The table lists outward shift of the neighbours and defect formation energy for 15 titanium vacancies. I calculated every value with MACE-MPA-0+D3(BJ), running MACE.

| crystal | crystal structure | defect | mean outward shift of neighbours (Å) | defect formation energy (eV) |
|---|---|---|---|---|
| HfTi3O8 | P2/m | Ti vacancy (site 1 of 2), cell of 23 atoms | 0.313 | 13.4 |
| Ba2TiO4 | I4/mmm | Ti vacancy, cell of 34 atoms | 0.248 | 13.6 |
| TiGaCl6 | – | Ti vacancy, sheet, cell of 31 atoms | 0.246 | 3.2 |
| BaSrTi2O6 | R3m | Ti vacancy (site 2 of 2), cell of 29 atoms | 0.209 | 12.7 |
| BaTiO3 | Amm2 | Ti vacancy, cell of 29 atoms | 0.186 | 13.8 |
| TiO2 | P4_2/mnm | Ti vacancy, cell of 23 atoms | 0.168 | 5.2 |
| ZrTi3O8 | Cmmm | Ti vacancy (site 2 of 2), cell of 23 atoms | 0.158 | 14.8 |
| TiPtSn | half-Heusler | Ti vacancy, cell of 23 atoms | 0.108 | 3.0 |
| Ti3GeO8 | P2/m | Ti vacancy (site 1 of 2), cell of 47 atoms | 0.107 | 13.6 |
| BaSr2Ti3O9 | P-3m1 | Ti vacancy (site 1 of 2), cell of 29 atoms | 0.099 | 14.0 |
| SrTiO3 | Amm2 | Ti vacancy, cell of 29 atoms | 0.073 | 14.8 |
| Sr3Ti2O7 | I4/mmm | Ti vacancy, cell of 23 atoms | 0.059 | 14.7 |
| TiS2 | – | Ti vacancy, sheet, cell of 47 atoms | 0.039 | 6.6 |
| TiPtSi | Pnma | Ti vacancy, cell of 23 atoms | -0.030 | 3.4 |
| TiZn | CsCl type | Ti vacancy, cell of 31 atoms | -0.188 | 2.1 |

- With 0.108 Å for the Ti vacancy in TiPtSn and 0.107 Å for the Ti vacancy in Ti3GeO8, the outward shift of the neighbours is close, but the defect formation energy comes out at 3.0 eV and 13.6 eV respectively.
- For these crystals, the defect formation energy does not follow the outward shift of the neighbours in any obvious way.
- A mean defect formation energy of 13.1 eV holds for the 10 crystals that contain oxygen, compared with 3.7 eV for the others.

The defect energies are for neutral defects, with atoms exchanged with the pure elements.